## Computed mean nearest-neighbour distance and surface energy for films with (100) faces

Below are the mean nearest-neighbour distance and surface energy of 19 films with (100) faces. All values were calculated with PBEsol in the unnamed code.

```
crystal         crystal structure    film  mean nearest-neighbour distance (Å)  surface energy (J/m²)
LaRhSi3(100)                 I4mm  10.6 Å                               2.5004                  1.341
Al3Ga2Sb5(100)                 C2   4.8 Å                               2.7698                  0.866
PbSe2(100)                 I4/mcm   6.4 Å                               2.5950                  0.381
TiW(100)                     Cmmm   4.7 Å                               2.6061                  2.867
RuWO4(100)                P-42_1m   7.1 Å                               1.8808                  1.522
In3Ru(100)               P4_2/mnm   7.0 Å                               2.6528                  1.501
PdPtSn8(100)                 C222  12.9 Å                               2.7006                  0.905
K4IrO4(100)                  I4/m  11.7 Å                               2.2262                  0.542
HfVB2(100)                 Pmn2_1   9.2 Å                               2.0289                  3.409
La3Pb7(100)                  Cmmm   9.5 Å                               3.2670                  0.756
Ti5NbN6(100)                 C2/m   4.5 Å                               2.0488                  2.993
GaInO3(100)                  C2/m  19.1 Å                               1.9051                  0.507
MnP(100)                     Pnma   7.7 Å                               2.2558                  2.928
KAgSb2S4(100)                  C2   6.8 Å                               2.5163                  0.088
ZrHfO4(100)                  Pmmn   7.2 Å                               2.0062                  1.118
TiNiGe2(100)               Pmn2_1   5.8 Å                               2.4772                  1.334
NiPtSiGe(100)              Pmn2_1  10.7 Å                               2.3382                  1.706
TlCu2Te2(100)              I4/mmm   3.9 Å                               2.5906                  0.316
NbAl3(100)                 I4/mmm   5.8 Å                               2.6932                  2.202
```

For surface energy, the extremes were HfVB2(100) at 3.409 J/m² and KAgSb2S4(100) at 0.088 J/m². We saw no clear link between the surface energy and the mean nearest-neighbour distance of these crystals. Averaged over the 3 crystals that contain titanium, the surface energy was 2.398 J/m², compared with 1.256 J/m² for the others.